Sheets that contain selenium: mean nearest-neighbour distance and density of states near the Fermi level

We report here the mean nearest-neighbour distance and density of states near the Fermi level of 19 sheets that contain selenium, as calculated at the PBE level in CP2K.

```
crystal,mean nearest-neighbour distance (Å),DOS within 0.2 eV of the Fermi level (states/eV per atom)
CuPt3Se4,2.472,0.57
Re2SeS3,2.419,0.28
NbSn2Se5S,2.626,0.22
Nb2Te3Se,2.717,0.75
ReWSe2S2,2.442,0.48
GaSbTe2Se,2.858,0.37
TaW2SeS5,2.438,0.35
GeSnPbSe4,2.777,0.40
Hf3NbSe8,2.659,0.38
GaAuTeSe,2.569,0.65
NbNiSe4,2.529,0.40
MoTeSe,2.621,0.31
HfSn2Te4SeS,2.773,0.28
HfSnTe2Se2,2.763,0.28
VMoTe2Se2,2.592,0.52
Ta4TeSe,2.821,0.73
VW2SeS5,2.403,0.32
Ti3Se5S,2.499,0.24
NbSnSe4,2.652,0.50
```

We find no evident correlation between the mean nearest-neighbour distance and the density of states near the Fermi level across these crystals. GaSbTe2Se shows the largest mean nearest-neighbour distance (2.858 Å) and VW2SeS5 the smallest (2.403 Å).